Calculated data: change in volume per atom, distance to the site's neighbours and substitution energy of 8 arsenic-doped crystals. Method: rVV10. Program: unnamed code.

| crystal | crystal structure | defect | change in volume (%) | mean distance to neighbours (Å) | substitution energy (eV) |
|---|---|---|---|---|---|
| PdSeS | P2_1/c | As-doped, cell of 24 atoms | -3.127 | 2.45 | 0.04 |
| WMoTe4 | P-6m2 | As-doped, cell of 24 atoms | -1.787 | 2.57 | 0.53 |
| TaSe2 | R3m | As-doped, cell of 24 atoms | -0.384 | 2.61 | 1.01 |
| Sb2Te2Se | R-3m | As-doped, cell of 65 atoms | -0.382 | 3.00 | 1.10 |
| ScInTe3 | Cmc2_1 | As-doped, cell of 30 atoms | -1.599 | 2.66 | 1.16 |
| SnS2 | P6_3mc | As-doped, cell of 24 atoms | -1.112 | 2.58 | 1.55 |
| In2SeS | R3m | As-doped, cell of 32 atoms | 0.696 | 2.64 | 1.65 |
| Bi2S2O | Cmme | As-doped, cell of 30 atoms | 0.810 | 2.93 | 1.82 |

- As-doped Bi2S2O has the highest substitution energy in the table, 1.82 eV. As-doped PdSeS has the lowest substitution energy, 0.04 eV.
- Substitution energy and change in volume per atom tend to rise together. Where the substitution energy is higher, the change in volume per atom is mostly larger.
- An example that breaks the trend is As-doped ScInTe3, whose substitution energy of 1.16 eV is higher than the 1.01 eV of As-doped TaSe2, but whose change in volume per atom of -1.599 % is smaller than the -0.384 % of As-doped TaSe2.
- As-doped SnS2 and As-doped Sb2Te2Se also break the trend. As-doped SnS2 has the higher substitution energy (1.55 eV against 1.10 eV), but its change in volume per atom of -1.112 % is smaller than the -0.382 % of As-doped Sb2Te2Se.

All defects are neutral. Energies refer to exchange of atoms with the pure elements.